The table lists the lattice parameter a, elastic constant C12 and density of states near the Fermi level of 12 crystals of the CsCl type, calculated with LDA in SIESTA 5.4.2.

| crystal | a (Å) | C12 (GPa) | DOS within 0.2 eV of the Fermi level (states/eV per atom) |
|---|---|---|---|
| MnSi | 2.75 | 189.9 | 0.905 |
| MgAu | 3.23 | 99.2 | 0.273 |
| ZnRh | 2.95 | 186.6 | 0.751 |
| PtSn | 3.31 | 152.0 | 0.498 |
| ZnIr | 2.97 | 229.3 | 0.872 |
| HfRu | 3.18 | 137.7 | 0.231 |
| VMn | 2.82 | 150.5 | 0.350 |
| MgAg | 3.24 | 76.8 | 0.270 |
| AlRh | 2.95 | 166.9 | 0.253 |
| AlCo | 2.79 | 145.0 | 0.401 |
| LiMg | 3.36 | 24.1 | 0.403 |
| ZnCo | 2.79 | 191.0 | 1.454 |

As a tendency, the density of states near the Fermi level is higher where the elastic constant C12 is higher. An exception: AlRh has a higher elastic constant C12 than LiMg (166.9 GPa against 24.1 GPa), and still its density of states near the Fermi level of 0.253 states/eV per atom is lower than that of LiMg, 0.403 states/eV per atom. Across ZnCo 191.0 GPa, ZnRh 186.6 GPa, ZnIr 229.3 GPa, where one element moves down its group, the elastic constant C12 shows no steady trend. MnSi and ZnCo have nearly the same elastic constant C12 (189.9 GPa and 191.0 GPa), but their density of states near the Fermi level differs clearly: 0.905 states/eV per atom against 1.454 states/eV per atom. Split the table: 3 crystals contain magnesium, with a mean elastic constant C12 of 66.7 GPa. The others average 172.1 GPa.